Density of states near the Fermi level and net spin moment per atom for films with (001) faces

Each of the 17 films with (001) faces below appears with its density of states near the Fermi level and net spin moment per atom, computed with PBE in FLEUR MaX-R8.1. Before these calculations, all structures had been relaxed with PBEsol.

| crystal | crystal structure | film | DOS within 0.2 eV of the Fermi level (states/eV per atom) | net moment per atom (μB) |
|---|---|---|---|---|
| MnCo3(001) | – | 8 Å, Mn at the surface | 1.2 | 1.9 |
| Ni4Pd2Pt3(001) | – | 12 Å, Pd at the surface | 1.5 | 0.5 |
| CoCu(001) | – | 7 Å, Co at the surface | 1.2 | 0.9 |
| MnAu2(001) | I4/mmm | 8.7 Å | 0.6 | 1.5 |
| MgFe2O3(001) | I4/mmm | 19.3 Å | 0.5 | 1.3 |
| AlCo3(001) | – | 8 Å, Al at the surface | 1.1 | 1.0 |
| Co2Pd(001) | – | 12 Å, Co at the surface | 1.1 | 1.3 |
| Co2PdRh(001) | – | 9 Å, Rh at the surface | 1.2 | 1.3 |
| MgMn2AlGe2(001) | – | 12 Å, Mg at the surface | 0.4 | 0.6 |
| Ni(001) | fcc | 15.6 Å | 1.6 | 0.7 |
| CoPd(001) | – | 9 Å, Pd at the surface | 1.2 | 1.1 |
| CoIr(001) | – | 9 Å, Ir at the surface | 1.7 | 0.8 |
| Fe(001) | bcc | 4.3 Å | 1.2 | 2.8 |
| Sm2Y(001) | – | 8 Å, Sm at the surface | 5.7 | 4.5 |
| Co2Ir3(001) | – | 10 Å, Co at the surface | 1.3 | 0.8 |
| Mn2Co4Pd3(001) | – | 12 Å, Mn at the surface | 0.9 | 1.8 |
| Al2CoRu2(001) | – | 14 Å, Co at the surface | 0.7 | 0.5 |

The net spin moment per atom and the density of states near the Fermi level show no clear relation in this table.